The table lists the maximum atomic spin moment and maximum gap near the Fermi level of 10 point defects in crystals that contain germanium. All values were calculated with PBE in SIESTA. Before these calculations, each structure had been relaxed with PBEsol.

| crystal | crystal structure | defect | max. spin moment of an atom (μB) | max. gap near the Fermi level (eV) |
|---|---|---|---|---|
| Mg2TiGeO6 | R3 | Cu-doped, cell of 40 atoms | 0.6 | 1.94 |
| Si2GeN4 | I-42d | Al-doped, cell of 28 atoms | 0.1 | 3.19 |
| TiSi2Ge3N8 | Pm | C-doped, cell of 42 atoms | 0.6 | 0.93 |
| SiGe5N8 | I-4 | Ga-doped, cell of 28 atoms | 0.1 | 2.23 |
| CrGeTe3 | – | 16.7% Al, sheet | 3.3 | 0.49 |
| Si2GeO6 | C2 | 25% B | 0.3 | 4.31 |
| Ge2SiN4 | I-42d | 12.5% In | 0.1 | 2.14 |
| ZrHfGe2O8 | I-4 | Al-doped, cell of 24 atoms | 0.1 | 3.96 |
| GeBi2Te4 | – | Ti-doped, sheet, cell of 28 atoms | 0.9 | 0.33 |
| Si3GeO8 | C2 | Al-doped, cell of 24 atoms | 0.2 | 4.55 |

The largest maximum gap near the Fermi level here is 4.55 eV, for Al-doped Si3GeO8. The smallest is 0.33 eV, for Ti-doped GeBi2Te4. Crystals with a larger maximum gap near the Fermi level mostly have a smaller maximum atomic spin moment. The tendency has exceptions. Si2GeO6 with 25% B and Ge2SiN4 with 12.5% In do not fit the tendency. The maximum gap near the Fermi level is 4.31 eV for Si2GeO6 with 25% B and 2.14 eV for Ge2SiN4 with 12.5% In. The maximum atomic spin moment is 0.3 μB for Si2GeO6 with 25% B and 0.1 μB for Ge2SiN4 with 12.5% In, so the maximum atomic spin moment of Si2GeO6 with 25% B is larger. Split the table into the 4 crystals that contain oxygen and the rest. The mean maximum gap near the Fermi level is 3.69 eV for the first group and 1.55 eV for the second.